The table listed the density and volume per atom of 7 crystals of space group Cmmm, calculated with PET-MAD-S 1.6 in UPET.

| crystal | density (g/cm³) | volume per atom (Å³) |
|---|---|---|
| ThReB4 | 11.72 | 10.9 |
| Y3NbO7 | 5.29 | 13.5 |
| ZrTi2TaSi4 | 6.31 | 15.8 |
| TaV | 12.06 | 16.0 |
| TaAl | 10.51 | 16.4 |
| TaMo | 13.71 | 16.8 |
| CsAsI4 | 3.93 | 50.4 |

CsAsI4 showed the largest volume per atom in the table (50.4 Å³), while the smallest volume per atom, 10.9 Å³, was found for ThReB4. Sorting the crystals by volume per atom left their values of density without any clear pattern. Densities were computed from the mean atomic mass in u and the volume per atom in Å³: the first was divided by the second, and the quotient was multiplied by 1.6605 to give g/cm³.